### Crystals of space group C2: volume per atom, Young's modulus and longitudinal speed of sound

This table gives the volume per atom, Young's modulus and longitudinal speed of sound of 11 crystals of space group C2 as calculated with SevenNet-0 in SevenNet.

| crystal | volume per atom (Å³) | Young's modulus (GPa) | longitudinal speed of sound (km/s) |
|---|---|---|---|
| Ni2Pt2RhRu | 13.6 | 162.06 | 4.79 |
| CdSi2GeO7 | 11.3 | 160.17 | 7.03 |
| LiAlSiGeO6 | 10.5 | 153.05 | 7.37 |
| CdSi2SnO7 | 12.4 | 149.34 | 6.70 |
| Co4RuMo3 | 13.1 | 145.30 | 5.69 |
| Co4Rh3Ru5 | 13.1 | 124.88 | 5.03 |
| CdSi2PbO7 | 13.1 | 118.31 | 5.60 |
| Si3CO8 | 12.4 | 93.69 | 6.12 |
| LiScBi2O7 | 14.1 | 76.01 | 4.24 |
| Si3SnO8 | 16.5 | 43.49 | 4.01 |
| Zn3Cd6HgTe8Se2 | 33.0 | 28.69 | 2.98 |

Crystals with a larger volume per atom tend to have a lower longitudinal speed of sound. Moving one element down its group gives the series CdSi2GeO7 11.3 Å³, CdSi2SnO7 12.4 Å³, CdSi2PbO7 13.1 Å³, and the volume per atom rises throughout.